For 16 point defects in crystals that contain indium, we calculated the distance to the site's neighbours, substitution energy and change in volume per atom with PBE, using VASP, and collect the results here.

```
crystal	crystal structure	defect	mean distance to neighbours (Å)	substitution energy (eV)	change in volume (%)
Sc5InN6	Cmmm	C-doped, cell of 24 atoms	2.2898	3.41	0.9
Ga2InAs3	P3m1	C-doped, cell of 36 atoms	2.1589	2.42	-3.7
GaIn3N4	P-43m	Zn-doped, cell of 32 atoms	2.0783	2.08	0.4
AlInO3	Cm	Si-doped, cell of 30 atoms	1.8626	1.93	0.5
Al3GaInAs5	R3m	Ge-doped, cell of 40 atoms	2.5675	1.49	0.8
Sc2AlInO6	R3	W-doped, cell of 40 atoms	2.1310	1.40	-0.8
InGaZnO4	R3m	Cd-doped, cell of 49 atoms	2.2031	0.99	1.3
VInCd2As4	I-4	Au-doped, cell of 32 atoms	2.5796	0.77	-0.9
GaInSbAs	P3m1	Sn-doped, cell of 36 atoms	2.7128	0.70	-0.1
InCu3O2	R-3m	Pb-doped, cell of 24 atoms	2.5297	0.45	-0.1
InAs	zinc blende	Te-doped, cell of 32 atoms	2.9383	0.29	2.6
GaIn2As2P	Imm2	Ti-doped, cell of 30 atoms	2.5146	0.04	-1.1
GaInAs2	P-4m2	S-doped, cell of 32 atoms	2.6115	0.03	0.3
In2TeC	R3m	N-doped, cell of 28 atoms	2.3351	-0.94	0.5
GaInN2	R3m	O-doped, cell of 28 atoms	2.1523	-2.31	0.8
InN	wurtzite	Al-doped, cell of 36 atoms	1.9510	-2.55	-2.2
```

Here the substitution energy does not follow the distance to the site's neighbours in any obvious way. C-doped Ga2InAs3 and O-doped GaInN2 have nearly the same distance to the site's neighbours (2.1589 Å and 2.1523 Å) but clearly different substitution energies (2.42 eV and -2.31 eV).